## Volumes per atom computed for a set of crystals that contain indium

Below are the volumes per atom of 12 crystals that contain indium. They were calculated with VASP, using PBE+rVV10L. The mean atomic mass followed from the formula and was not part of the calculated results.

| crystal | volume per atom (Å³) | mean atomic mass (u) |
|---|---|---|
| Sc3InN4 (Pm-3m) | 11.8 | 38.2 |
| Ti3InN4 (Pm-3m) | 10.5 | 39.3 |
| InP3 (R-3m) | 20.3 | 51.9 |
| Sc2In (P6_3/mmc) | 23.0 | 68.2 |
| InWO3 (cubic perovskite) | 12.8 | 69.3 |
| Ga3InSe4 (P3m1) | 26.6 | 80.0 |
| InSe (NiAs type) | 25.6 | 96.9 |
| In2SbAs (P4mm) | 26.2 | 106.6 |
| GaInSb2 (C222) | 25.8 | 107.0 |
| GaInTe2 (I222) | 29.8 | 109.9 |
| In3Sb2As (Imm2) | 33.5 | 110.5 |
| InAg (WC type) | 20.8 | 111.3 |

Crystals with a higher mean atomic mass mostly had a larger volume per atom as well. Against this tendency, the volume per atom of InAg (20.8 Å³) was smaller than that of Ga3InSe4 (26.6 Å³), even though its mean atomic mass was higher (111.3 u against 80.0 u). The 3 crystals that contain antimony had a mean volume per atom of 28.5 Å³, the others one of 20.1 Å³.